**Tabulated minimum direct gaps of crystals that contain tellurium**

For 10 crystals that contain tellurium, the minimum direct gaps were calculated with PBE in FLEUR. The values are collected in the following table. The crystal structures used in these calculations had previously been relaxed with r2SCAN. Unlike the other columns, the mean atomic mass is obtained from the formula rather than from the calculations.

| crystal | minimum direct gap (eV) | mean atomic mass (u) |
|---|---|---|
| RbInTe2 (I4/mcm) | 1.398 | 114 |
| CdPbTe2 (I4/mcm) | 0.417 | 144 |
| TlBiTe2 (R-3m) | 0.442 | 167 |
| Pb3Te2S (I4/mmm) | 0.361 | 151 |
| Zn2TeSe (R3m) | 0.565 | 84 |
| HfTeS (R3m) | 0.779 | 113 |
| Sn4Te2SeS (Pm) | 0.839 | 105 |
| Cd2TeSe (Cm) | 0.462 | 108 |
| MgTe (NiAs type) | 1.893 | 76 |
| Rb4TeS (R-3m) | 1.888 | 84 |

- The table shows a tendency for the minimum direct gap to be smaller in crystals whose mean atomic mass is higher.
- The comparison of RbInTe2 with Zn2TeSe departs from the trend: the mean atomic mass is 114 u for RbInTe2 and 84 u for Zn2TeSe, but the minimum direct gap is 1.398 eV and 0.565 eV, so RbInTe2 has the larger value.
- The minimum direct gap ranges from 0.361 eV for Pb3Te2S to 1.893 eV for MgTe.